This table contains 6 crystals of three elements with their band gap and effective hole mass, calculated with TPSS in VASP. Structure relaxation was carried out with PBE prior to the calculations reported here. The mean atomic mass listed for each crystal follows directly from its formula.

<table>
<tr><th>crystal</th><th>structure</th><th>band gap (eV)</th><th>hole mass (mₑ)</th><th>mean atomic mass (u)</th></tr>
<tr><td>Al3InO6</td><td>R3</td><td>3.586</td><td>2.1</td><td>29.2</td></tr>
<tr><td>SiGe5N8</td><td>R-3m</td><td>2.156</td><td>0.8</td><td>35.9</td></tr>
<tr><td>La4Hf3O12</td><td>R-3</td><td>4.429</td><td>1.2</td><td>67.5</td></tr>
<tr><td>SiSnSe4</td><td>P2</td><td>1.076</td><td>1.1</td><td>77.1</td></tr>
<tr><td>Tl5ICl4</td><td>P4/mmm</td><td>2.351</td><td>0.8</td><td>129.1</td></tr>
<tr><td>CdPb2As2</td><td>Cmc2_1</td><td>0.440</td><td>0.3</td><td>135.3</td></tr>
</table>

A larger band gap mostly goes with a larger effective hole mass. One exception: band gap is 2.351 eV for Tl5ICl4 and 1.076 eV for SiSnSe4, while effective hole mass is 0.8 mₑ for Tl5ICl4 and 1.1 mₑ for SiSnSe4, so the effective hole mass of Tl5ICl4 is smaller despite its larger band gap.